Using the unnamed code, the electron–phonon coupling constant, electron mean free path at 300 K, volume per atom and product of resistivity and mean free path of 13 crystals that contain aluminium were calculated with r2SCAN. The results are set out in the table below.

| crystal | structure | electron–phonon coupling λ | electron mean free path at 300 K (nm) | volume per atom (Å³) | resistivity × mean free path (×10⁻¹⁶ Ω m²) |
|---|---|---|---|---|---|
| AlCo | CsCl type | 0.1 | 86.05 | 11.252 | 19.345 |
| ScHfAl | P4/nmm | 0.6 | 2.98 | 22.020 | 18.358 |
| TiAlNiCu | F-43m | 0.3 | 5.28 | 12.893 | 16.096 |
| Al3PtRu2 | Cmmm | 0.1 | 40.21 | 13.473 | 15.420 |
| Ti3AlB | Pm-3m | 0.4 | 3.60 | 15.425 | 14.916 |
| Zr3Al | Cu3Au type | 0.4 | 4.33 | 20.949 | 14.598 |
| Ti2AlMo | Heusler | 0.4 | 4.03 | 15.883 | 12.723 |
| Al2Ni | P2_1/m | 0.4 | 7.53 | 13.267 | 12.649 |
| AlCuWMo | F-43m | 0.4 | 7.26 | 14.604 | 10.079 |
| AlNiCu | P3m1 | 0.2 | 11.92 | 12.021 | 8.599 |
| AlCu5 | P-62m | 0.2 | 24.44 | 11.844 | 8.200 |
| Al5Ag | Pmmm | 0.5 | 15.04 | 16.225 | 7.125 |
| Al5Cu | C2/m | 0.4 | 13.89 | 15.131 | 6.570 |

Looking down the column for product of resistivity and mean free path, we find the largest value for AlCo (19.345 ×10⁻¹⁶ Ω m²) and the smallest for Al5Cu (6.570 ×10⁻¹⁶ Ω m²). There is no obvious connection here between electron mean free path at 300 K and product of resistivity and mean free path.